**Gap between filled and empty levels and outward shift of the neighbours of point defects in crystals that contain lanthanum**

The table below lists the gap between filled and empty levels and outward shift of the neighbours of 19 point defects in crystals that contain lanthanum. All values were calculated with PBE in VASP 6.6.1.

| crystal | crystal structure | defect | gap between filled and empty levels (eV) | mean outward shift of neighbours (Å) |
|---|---|---|---|---|
| LaCr2BO6 | R32 | Cr-on-La antisite, cell of 40 atoms | 0.795 | -0.59 |
| LaYTa2O8 | P2 | O vacancy (site 4 of 4), cell of 23 atoms | 1.022 | -0.03 |
| LaZnPO | P4/nmm | Zn vacancy, −2.4% biaxial strain in the (001) plane, cell of 31 atoms | 0.000 | -0.09 |
| LaScNb2O8 | I-4 | Nb vacancy (site 1 of 2), cell of 23 atoms | 0.000 | 0.51 |
| NaLaBiI | P4/mmm | Bi vacancy, cell of 31 atoms | 0.000 | 0.01 |
| KLaTe2 | R-3m | La-on-K antisite, cell of 28 atoms | 0.000 | -0.21 |
| La2HfWO8 | Pc | La vacancy (site 2 of 2), cell of 23 atoms | 0.000 | 0.17 |
| LaTaO4 | P2_1/c | O vacancy (site 3 of 4), cell of 23 atoms | 0.271 | 0.02 |
| LaAlSi | I4_1md | La vacancy, cell of 29 atoms | 0.000 | -0.11 |
| LaAgO2 | R-3m | Ag-on-La antisite, cell of 28 atoms | 0.697 | -0.03 |
| LaGa2BiO6 | R3 | Bi-on-Ga antisite (site 1 of 2), cell of 30 atoms | 2.197 | 0.17 |
| RbLaS2 | R-3m | Rb vacancy, −2% biaxial strain in the (0001) plane, cell of 27 atoms | 0.000 | 0.06 |
| La3AgGeS7 | P6_3 | Ag-on-S antisite (site 2 of 3), cell of 24 atoms | 0.000 | -0.26 |
| LaAlO3 | I4/mcm | O vacancy (site 1 of 2), cell of 39 atoms | 1.275 | 0.01 |
| LaBeSbO | P4/nmm | Be-on-Sb antisite, cell of 32 atoms | 0.000 | -0.32 |
| KLaCl4 | R-3m | Cl vacancy (4-fold site), cell of 23 atoms | 0.020 | 0.17 |
| La3CuGeSe7 | P6_3 | Se vacancy (site 3 of 3), cell of 23 atoms | 1.214 | -0.44 |
| LaYAlGaO6 | R3 | Ga-on-La antisite, cell of 40 atoms | 3.192 | -0.39 |
| LaPtBi | half-Heusler | Pt-on-Bi antisite, cell of 24 atoms | 0.000 | 0.14 |

The outward shift of the neighbours spans a range from -0.59 Å for the Cr-on-La antisite in LaCr2BO6 up to 0.51 Å for the Nb vacancy in LaScNb2O8. These are the smallest and largest values in the table. It is natural to ask whether the outward shift of the neighbours and the gap between filled and empty levels are linked. For the crystals in this table, there is no clear sign that they are.